Crystals that contain oxygen and their calculated effective hole mass and effective electron mass

For 11 crystals that contain oxygen we calculated the effective hole mass and effective electron mass with rev-vdW-DF2 in VASP, and the table collects the results. The geometry of each crystal comes from an earlier relaxation with PBEsol.

```
crystal             hole mass (mₑ)  electron mass (mₑ)
SiGe2SnO8 (Immm)              1.36                0.26
Sc2GaInO6 (P-3m1)             0.71                0.30
KBiO2 (R-3m)                  2.12                0.35
SrCaHf2O6 (Amm2)              0.93                0.65
Nb2O5 (Pmmn)                  2.21                0.62
Si3GeO8 (Immm)                1.27                0.44
La2ScAlO6 (P4/mmm)            0.76                0.63
HfTiPb2O6 (R3m)               0.62                1.21
NbVO5 (Cm)                    2.13                1.31
Lu4ScAl2GaO12 (R3)            1.77                0.45
KAsO2 (R-3m)                  1.96                0.38
```

The effective hole mass and the effective electron mass seem unrelated for these crystals, at least in any way the table makes clear. KBiO2 (2.12 mₑ) and NbVO5 (2.13 mₑ) are close in effective hole mass. In effective electron mass they are clearly apart, at 0.35 mₑ and 1.31 mₑ. If you scan the effective electron mass column, the top value belongs to NbVO5 with 1.31 mₑ and the bottom value to SiGe2SnO8 with 0.26 mₑ.